# Computed effective hole mass, Poisson's ratio, elastic constant C12 and effective electron mass for crystals that contain sulfur

The values in this table come from PBE calculations in the unnamed plane-wave code and cover the effective hole mass, Poisson's ratio, elastic constant C12 and effective electron mass of 8 crystals that contain sulfur.

```
crystal        structure  hole mass (mₑ)  Poisson's ratio  C12 (GPa)  electron mass (mₑ)
TiSn3S8             R-3m             1.0           0.2459       21.2               0.640
Li3SI                 R3             0.8           0.2458       13.2               0.354
Zr4SeS7              R3m             0.5           0.2254       21.0               0.288
Mg3Cd3Se5S          P3m1             0.4           0.3484       38.1               0.141
Be3Cd3Se5S          P3m1             0.4           0.3190       37.0               0.153
Zn2Cd2SeS3          P3m1             0.3           0.3279       41.5               0.116
Zn3Cd3TeSe3S2       P31m             0.3           0.3269       37.9               0.088
ZnCd2Se2S          I-4m2             0.2           0.3333       27.1               0.082
```

Where the elastic constant C12 is higher, the Poisson's ratio is mostly higher too. Zn3Cd3TeSe3S2 departs from this tendency: its elastic constant C12 is higher than that of ZnCd2Se2S (37.9 GPa against 27.1 GPa), yet its Poisson's ratio is lower (0.3269 against 0.3333). For the 5 crystals that contain cadmium, the mean elastic constant C12 comes to 36.3 GPa. The remaining crystals average 18.5 GPa.